## Crystals of space group P-62m: mean nearest-neighbour distance, Debye temperature and bulk modulus

For 12 crystals of space group P-62m I computed the mean nearest-neighbour distance, Debye temperature and bulk modulus using PET-MAD-S 1.6 as implemented in UPET 0.3.1. The values are collected below.

<table>
<tr><th>crystal</th><th>mean nearest-neighbour distance (Å)</th><th>elastic Debye temperature (K)</th><th>bulk modulus (GPa)</th></tr>
<tr><td>TaN</td><td>2.080</td><td>515.59</td><td>277.1</td></tr>
<tr><td>W2MoN3</td><td>2.178</td><td>460.47</td><td>325.2</td></tr>
<tr><td>LiZn5</td><td>2.658</td><td>345.32</td><td>67.8</td></tr>
<tr><td>Ca3Ag3SbP2</td><td>2.825</td><td>307.16</td><td>61.3</td></tr>
<tr><td>ZrHf5N6</td><td>2.256</td><td>540.13</td><td>215.0</td></tr>
<tr><td>K4GeCS6</td><td>2.338</td><td>207.92</td><td>22.1</td></tr>
<tr><td>Hf5SnC6</td><td>2.213</td><td>424.73</td><td>169.3</td></tr>
<tr><td>NaScAg2As2</td><td>2.748</td><td>273.97</td><td>60.9</td></tr>
<tr><td>Ga2InAg3C3</td><td>2.082</td><td>350.40</td><td>107.0</td></tr>
<tr><td>Ti3In3Ir2</td><td>2.764</td><td>317.93</td><td>138.9</td></tr>
<tr><td>Li5Zn</td><td>2.826</td><td>325.98</td><td>21.0</td></tr>
<tr><td>Mg5Cd</td><td>3.107</td><td>313.40</td><td>40.8</td></tr>
</table>

There is a tendency for the Debye temperature to be higher in crystals whose bulk modulus is higher, but it does not hold for every pair. An exception I find is Ca3Ag3SbP2, whose bulk modulus (61.3 GPa) is higher than that of Li5Zn (21.0 GPa) while its Debye temperature (307.16 K) is lower than that of Li5Zn (325.98 K). Averaged over the 3 crystals that contain nitrogen, the Debye temperature is 505.40 K. For the rest it is 318.53 K.